Calculations with revPBE+D3(BJ) in Quantum ESPRESSO 7.5 supplied the densities of states near the Fermi level for the 8 crystals of three elements listed here. The geometries were not optimised in these calculations but taken from an earlier relaxation with PBEsol. The mean atomic mass is included for reference. It depends only on the formula and not on any calculation.

\begin{tabular}{lrr}
\hline
crystal & DOS within 0.2 eV of the Fermi level (states/eV per atom) & mean atomic mass (u) \\
\hline
Ga2SbP (R3m) & 0.032 & 73 \\
In2SbP (R3m) & 0.041 & 96 \\
Cu2IN (C2) & 0.684 & 67 \\
CuBiS2 (Amm2) & 0.255 & 84 \\
Cs4Sb3Br3 (Cm) & 0.566 & 114 \\
InCuO2 (P4mm) & 0.306 & 53 \\
AuBiS2 (Amm2) & 0.207 & 118 \\
K4Sb3Br3 (Cm) & 0.362 & 76 \\
\hline
\end{tabular}

Among these crystals, Cu2IN has the highest density of states near the Fermi level, at 0.684 states/eV per atom, and Ga2SbP the lowest, at 0.032 states/eV per atom. No consistent connection between density of states near the Fermi level and mean atomic mass can be read from these values.